The table we put together listed the effective hole mass, ionisation energy and layer spacing of 10 sheets that contain selenium, all calculated with r2SCAN+D3(BJ) in VASP.

```
crystal,form,hole mass (mₑ),ionisation energy (eV),layer spacing (Å)
WMoTeSe3,2 layers,1.1,4.7,6.5637
MoSe2,2 layers,1.3,5.4,6.4350
WSeS,4 layers,0.7,4.7,6.3442
SnSe2,2 layers,0.3,6.3,6.2333
HfSe2,2 layers,0.2,5.9,6.2237
Hf3Se5S,2 layers,0.2,5.9,6.1934
Hf2Se3S,2 layers,0.2,6.0,6.1701
HfSeS,5 layers,0.2,6.1,6.1169
GeAsSe,2 layers,1.2,5.9,5.9975
Hf3SeS5,2 layers,0.3,6.5,5.9775
```

On the whole, layer spacing and ionisation energy pulled in opposite directions here. Where the layer spacing was larger, the ionisation energy was mostly lower. Take SnSe2 and GeAsSe. SnSe2 had a larger layer spacing (6.2333 Å vs. 5.9975 Å) but a higher ionisation energy (6.3 eV vs. 5.9 eV), which went against the trend. For layer spacing, the range ran from 5.9775 Å for Hf3SeS5 up to 6.5637 Å for WMoTeSe3.